# Table of effective hole mass and minimum direct gap for crystals that contain tellurium

Below are effective hole mass and minimum direct gap of 6 crystals that contain tellurium, all computed with r2SCAN+D3(BJ) using VASP. Relaxation of the structures was done earlier with PBE.

```
crystal           hole mass (mₑ)  minimum direct gap (eV)
CsKTeCl6 (F-43m)           2.323                      3.1
Mg6HgTe7 (R3m)             0.293                      1.1
Al2TeC (R3m)               0.281                      0.8
Mg2Cd3HgTe6 (Cm)           0.280                      1.2
Zn6HgTe7 (R3m)             0.272                      0.8
Cd6HgTe7 (R3m)             0.177                      0.6
```

Of all entries, CsKTeCl6 has the largest minimum direct gap, at 3.1 eV, and Cd6HgTe7 the smallest, at 0.6 eV. A larger minimum direct gap mostly goes with a larger effective hole mass. Compared with Mg6HgTe7, Mg2Cd3HgTe6 has a larger minimum direct gap (1.2 eV, 1.1 eV) and still a smaller effective hole mass (0.280 mₑ, 0.293 mₑ).